# Crystals that contain phosphorus, calculated effective electron mass, density and formation energy

This entry records effective electron mass, density and formation energy for 11 crystals that contain phosphorus. None of the values are measured: each comes from an rVV10 calculation in the unnamed code.

```
crystal           electron mass (mₑ)  density (g/cm³)  formation energy (eV/atom)
AlB5P6 (P-62m)                  0.30            2.045                       0.030
SiPS3 (Pc)                      0.63            2.218                      -0.259
AlGa2BP4 (Pmm2)                 0.33            2.764                       0.129
SiGeP2 (P3m1)                   0.36            2.849                      -0.062
VMnP2S6 (C2)                    1.52            2.995                      -0.570
GaBPN (P-6m2)                   0.25            3.181                      -0.097
ZrTiP2Cl2 (Pm)                  1.55            3.336                      -1.152
ScPbPCl2 (P-6m2)                0.41            3.436                      -0.853
SnPS3 (Pc)                      0.50            3.447                      -0.499
InB2PN2 (Amm2)                  0.39            3.751                       0.009
Mg2AsPSe6 (R3)                  0.64            4.169                      -0.523
```

For effective electron mass, the extremes are ZrTiP2Cl2 at 1.55 mₑ and GaBPN at 0.25 mₑ, the former being the largest and the latter the smallest in the set. Taken across the table, the crystals with the larger effective electron mass mostly show the lower formation energy. It does not hold for SiPS3 against ScPbPCl2: effective electron mass 0.63 mₑ against 0.41 mₑ, but formation energy -0.259 eV/atom against -0.853 eV/atom, so the formation energy of SiPS3 is higher. Taking only the 4 crystals that contain boron gives a mean effective electron mass of 0.32 mₑ. The rest of the table gives 0.80 mₑ.